### Computed Young's modulus, formation energy and bulk modulus for a set of crystals that contain germanium

Here we compare 8 crystals that contain germanium in terms of their Young's modulus, formation energy and bulk modulus. The values were computed with SevenNet-l3i5, using SevenNet 0.13.0. The mean atomic mass is included for reference. It comes from the formula, not from the calculations.

| crystal | structure | mean atomic mass (u) | Young's modulus (GPa) | formation energy (eV/atom) | bulk modulus (GPa) |
|---|---|---|---|---|---|
| SiGeSn2O8 | Immm | 38.84 | 281.8 | -1.7816 | 206.9 |
| ZrHfSiGeO8 | I-4 | 41.54 | 228.7 | -2.8000 | 220.4 |
| Hf2SiGe3N8 | Cm | 51.07 | 187.7 | -0.5658 | 202.2 |
| FeSiGe | I4/mmm | 52.19 | 149.8 | -0.2575 | 126.8 |
| Pt2Ru2SiGe | R3m | 115.50 | 141.0 | -0.3265 | 197.0 |
| SiGe2Sn3N8 | Pm | 45.82 | 118.8 | 0.0394 | 92.4 |
| Hf2Co4SiGe3 | Amm2 | 83.87 | 110.2 | -0.5459 | 165.4 |
| CuAgGeTe3 | Cm | 104.47 | 33.6 | -0.0972 | 42.6 |

In this set, no crystal exceeds ZrHfSiGeO8 in bulk modulus (220.4 GPa), and none falls below CuAgGeTe3 (42.6 GPa). As a rule, crystals with a higher bulk modulus tend to have a lower formation energy, though the tendency is not strict. A counterexample is provided by Pt2Ru2SiGe and Hf2Co4SiGe3. With a bulk modulus of 197.0 GPa, Pt2Ru2SiGe lies above Hf2Co4SiGe3 at 165.4 GPa, but its formation energy, at -0.3265 eV/atom, is higher than the -0.5459 eV/atom found for Hf2Co4SiGe3. A useful split is between the 3 crystals that contain hafnium and the others. The mean bulk modulus is 196.0 GPa for the former and 133.1 GPa for the latter.